A table of Poisson's ratio and Fermi velocity for crystals of space group Cmcm

We report the Poisson's ratio and Fermi velocity of 7 crystals of space group Cmcm, calculated at the PBEsol level with the unnamed plane-wave code.

| crystal | Poisson's ratio | mean Fermi velocity (×10⁵ m/s) |
|---|---|---|
| ThIr | 0.42 | 6.11 |
| ThGa | 0.28 | 3.83 |
| ThPt | 0.40 | 5.14 |
| ThRh | 0.42 | 5.72 |
| ThAu | 0.39 | 3.31 |
| CoRu | 0.29 | 2.57 |
| ThAl | 0.30 | 3.50 |

The Poisson's ratio and the Fermi velocity broadly rise together: where the Poisson's ratio is higher, the Fermi velocity is mostly higher. An exception appears for ThAu and ThGa, where ThAu has the higher Poisson's ratio (0.39 against 0.28) but a lower Fermi velocity (3.31 ×10⁵ m/s against 3.83 ×10⁵ m/s).